Calculations with the unnamed code at the r2SCAN+D3(BJ) level supply the band gap, refractive index and volume per atom of the 14 crystals that contain barium assembled in the table.

| crystal | structure | band gap (eV) | long-wavelength refractive index | volume per atom (Å³) |
|---|---|---|---|---|
| BaClF | P4/nmm | 5.931 | 1.684 | 23.09 |
| BaTiF6 | R-3m | 5.054 | 1.595 | 14.13 |
| Ba2LuSbO6 | Fm-3m | 4.508 | 2.006 | 14.50 |
| BaSrCa2Nb2O9 | P-3m1 | 3.622 | 1.926 | 15.52 |
| Ba2SrCaNb2O9 | P-3m1 | 3.449 | 2.046 | 15.11 |
| Ba2SiO4 | I4/mmm | 3.362 | 1.991 | 13.79 |
| BaSr5O6 | P-62m | 3.354 | 1.935 | 17.29 |
| BaSr2O3 | Cmcm | 3.186 | 1.966 | 17.88 |
| Ba2SrO3 | Cmcm | 3.062 | 2.014 | 19.08 |
| Ba2Sr2CaO5 | Cm | 2.869 | 1.930 | 17.94 |
| BaSrTe2 | P4/mmm | 2.021 | 2.320 | 40.30 |
| BaSrZrPdO6 | F-43m | 1.624 | 2.462 | 13.26 |
| BaCu2O2 | I4_1/amd | 1.593 | 2.366 | 16.19 |
| Ba2ZrPdO6 | Fm-3m | 1.498 | 2.526 | 13.61 |

BaTiF6 has the lowest refractive index in the table, 1.595, whereas that of Ba2ZrPdO6, 2.526, is the highest. Taken together, the entries show the band gap falling as the refractive index grows in most cases, so that a higher refractive index mostly goes with a smaller band gap. A counterexample is provided by Ba2SrCaNb2O9, whose refractive index is higher than that of Ba2Sr2CaO5 (2.046 against 1.930) while its band gap is larger (3.449 eV against 2.869 eV).